## Sheets that contain selenium: ionisation energy, electron affinity and band gap

For 7 sheets that contain selenium, ionisation energy, electron affinity and band gap were computed with HSE06@PBE, using GPAW 26.7.0, and are collected below. Before these calculations, all crystal structures had been relaxed with r2SCAN+D3(BJ).

```
crystal	form	ionisation energy (eV)	electron affinity (eV)	band gap (eV)
SnSe2	single layer	6.46	5.00	1.460
Zr2HfSe6	3 layers	6.02	4.73	1.284
Bi2TeSe2	2 layers	5.89	4.59	1.299
In2Se3	2 layers	5.87	4.35	1.519
InSe	4 layers	5.79	3.86	1.929
Nb2SeS3Br4	2 layers	5.82	3.66	2.159
GeAsSe	3 layers	6.11	3.62	2.487
```

Sorting by electron affinity roughly reverses the order by band gap, with a larger electron affinity usually meaning a smaller band gap. An exception is SnSe2 against Zr2HfSe6. Its electron affinity is larger (5.00 eV against 4.73 eV), yet its band gap is larger (1.460 eV against 1.284 eV). Range of band gap: from 1.284 eV for Zr2HfSe6 up to 2.487 eV for GeAsSe.